# Overview of density of states near the Fermi level, band gap and minimum optical phonon frequency in crystals of space group P-3m1

The values below are density of states near the Fermi level, band gap and minimum optical phonon frequency of 14 crystals of space group P-3m1, computed with PBEsol as implemented in VASP.

| crystal | DOS within 0.2 eV of the Fermi level (states/eV per atom) | band gap (eV) | min. optical phonon at Γ (cm⁻¹) |
|---|---|---|---|
| AlAuTe2 | 0.4 | 0.00 | 67.4 |
| CuAgSb2 | 0.4 | 0.00 | 74.5 |
| Al3Ni2 | 0.3 | 0.00 | 202.4 |
| Y3Si2I | 0.3 | 0.00 | 69.8 |
| Ti2InN3 | 0.3 | 0.00 | 129.3 |
| MnPdTe2 | 0.5 | 0.00 | 77.5 |
| Cd3Pd2 | 0.4 | 0.00 | 83.5 |
| HfMo2C3 | 0.5 | 0.00 | 79.2 |
| Al3Ni2Ru | 0.5 | 0.00 | 156.7 |
| HfNbC2 | 0.3 | 0.00 | 52.5 |
| In2CuAg | 0.4 | 0.00 | 102.3 |
| Ti2Ni | 1.1 | 0.00 | 106.0 |
| In3Ir2 | 0.6 | 0.00 | 91.4 |
| CuPtSb2 | 0.3 | 0.00 | 75.0 |

No clear tendency links the minimum optical phonon frequency of these crystals to their density of states near the Fermi level. The 3 crystals that contain nickel have a mean minimum optical phonon frequency of 155.0 cm⁻¹, the others a mean of 82.0 cm⁻¹. Measured band gaps are usually larger than those obtained with PBEsol.